### Computed density, density of states near the Fermi level and mean nearest-neighbour distance of selected crystals of space group Immm

The table lists the density, density of states near the Fermi level and mean nearest-neighbour distance of 13 crystals of space group Immm, calculated with PBEsol in Quantum ESPRESSO.

```
crystal   density (g/cm³)  DOS within 0.2 eV of the Fermi level (states/eV per atom)  mean nearest-neighbour distance (Å)
Hf3V2N5             11.41                                                        0.6                                 2.13
TaVSi2               8.52                                                        0.6                                 2.50
Ti4VN5               5.69                                                        0.5                                 2.08
CoW2B2              14.78                                                        0.5                                 2.09
PtGe2Te3             8.54                                                        0.4                                 2.80
Au2Pt               20.09                                                        0.4                                 2.82
HfTi2CN2             8.45                                                        0.3                                 2.16
ZrTa2C3             11.83                                                        0.3                                 2.23
Zr3CN2               7.17                                                        0.3                                 2.29
ZrHf4N5             12.69                                                        0.3                                 2.24
Ba2PdO3              6.90                                                        0.2                                 2.24
ZrTi2C3              5.67                                                        0.2                                 2.18
Hf4TiC5             11.55                                                        0.1                                 2.26
```

No clear relation between the density and the mean nearest-neighbour distance is apparent in this table. The density is almost equal for PtGe2Te3 and HfTi2CN2, at 8.54 g/cm³ and 8.45 g/cm³. The mean nearest-neighbour distance, in contrast, is 2.80 Å for PtGe2Te3 and 2.16 Å for HfTi2CN2.